### Band gap, mean nearest-neighbour distance and effective hole mass in a set of crystals that contain sulfur

The band gap, mean nearest-neighbour distance and effective hole mass shown here for 9 crystals that contain sulfur were obtained by calculation, with rev-vdW-DF2 as the method and VASP as the program.

```
crystal       structure  band gap (eV)  mean nearest-neighbour distance (Å)  hole mass (mₑ)
W3MoTe2Se2S4         Pm           0.69                                 2.49             1.1
Ge2SeS           P2_1/c           0.87                                 2.49             0.6
GeS2           P4_2/nmc           0.95                                 2.26             1.0
HgWSO6          P-42_1m           1.68                                 1.77             3.2
PtSnS4             P2/m           0.78                                 2.44             0.5
ZrHfSn2Se4S4       P3m1           0.46                                 2.64             0.6
GaGe2BiS5          P3m1           0.38                                 2.63             0.5
ZnPS3              C2/m           1.92                                 2.15             0.7
PtSn2Se2S4        P-3m1           0.30                                 2.57             1.1
```

The band gap and the mean nearest-neighbour distance tend to run against each other. Where the band gap is larger, the mean nearest-neighbour distance is mostly smaller. The tendency does not always hold. For ZrHfSn2Se4S4 the band gap is 0.46 eV, for PtSn2Se2S4 it is 0.30 eV. The mean nearest-neighbour distance of ZrHfSn2Se4S4 is 2.64 Å, which is larger than the 2.57 Å of PtSn2Se2S4. The 3 crystals that contain tin have a mean band gap of 0.51 eV, the others one of 1.08 eV. The band gap spans from 0.30 eV for PtSn2Se2S4 up to 1.92 eV for ZnPS3.

It should be said that such calculations cannot tell us whether each of these crystals can actually be made. Some are known only on paper.